Table: density and mean nearest-neighbour distance of crystals of space group P4/mmm that contain nitrogen

Entries: 12 crystals of space group P4/mmm that contain nitrogen. Columns: density and mean nearest-neighbour distance, as calculated with CHGNet 0.3.0 in the chgnet package. Mean atomic mass comes from the formula alone, not from the calculations.

```
crystal  density (g/cm³)  mean atomic mass (u)  mean nearest-neighbour distance (Å)
ScAlN2               4.1                    25                               2.1512
TiVCN                5.5                    31                               2.0966
GaAlN2               5.6                    31                               2.0763
ZrTiN2               6.3                    42                               2.2142
ScInN2               6.4                    47                               2.2861
ZrVN2                6.6                    43                               2.2028
TiNbN2               6.8                    42                               2.1766
Zr2CN                6.8                    52                               2.2887
ZrNbCN               7.3                    53                               2.2555
PbSbNO2              9.0                    75                               2.2199
TiTaN2              10.4                    64                               2.1583
Hf2CN               13.2                    96                               2.2882
```

The mean atomic mass and the mean nearest-neighbour distance tend to rise together, with some exceptions. Not every pair follows this. For PbSbNO2 the mean atomic mass is 75 u, for Zr2CN it is 52 u, yet the mean nearest-neighbour distance of PbSbNO2, at 2.2199 Å, is smaller than the 2.2887 Å of Zr2CN. The mean nearest-neighbour distance ranges from 2.0763 Å for GaAlN2 to 2.2887 Å for Zr2CN.